## Overview of gap between filled and empty levels and maximum atomic spin moment in point defects in crystals that contain germanium

The values of gap between filled and empty levels and maximum atomic spin moment shown here for 10 point defects in crystals that contain germanium come from PBEsol calculations carried out in VASP 6.6.1.

```
crystal    crystal structure                                      defect  gap between filled and empty levels (eV)  max. spin moment of an atom (μB)
Mg2TiGeO6                 R3                  Ga-doped, cell of 40 atoms                                     0.000                             0.085
GeO2                  P3_121                  Bi-doped, cell of 27 atoms                                     0.071                             0.185
GeSeS                     Cc                                    8.33% Sb                                     0.289                             0.249
Mg2GeO4               spinel                Mg vacancy, cell of 27 atoms                                     0.000                             0.266
MgGa2GeN4                I-4                Mg vacancy, cell of 31 atoms                                     0.171                             0.332
Hf5GeN8                   Pm                                     12.5% C                                     0.701                             0.359
MgZnGeO4                Imma                   N-doped, cell of 28 atoms                                     0.000                             0.367
Ge3N4                 P6_3/m                                     6.25% C                                     0.519                             0.374
GeSn3O8                 Cmmm  Sn vacancy (site 1 of 2), cell of 47 atoms                                     0.000                             0.444
MnGeP2Se6                  –   Se-on-P antisite, sheet, cell of 30 atoms                                     0.000                             3.912
```

The maximum atomic spin moment of N-doped MgZnGeO4 and of Ge3N4 with 6.25% C is nearly identical, at 0.367 μB and 0.374 μB, yet the gap between filled and empty levels is 0.000 eV for N-doped MgZnGeO4 and 0.519 eV for Ge3N4 with 6.25% C. There is no clear trend linking the maximum atomic spin moment to the gap between filled and empty levels in this set. Taking only the 3 crystals that contain nitrogen, the mean gap between filled and empty levels is 0.464 eV. For the others it is 0.051 eV.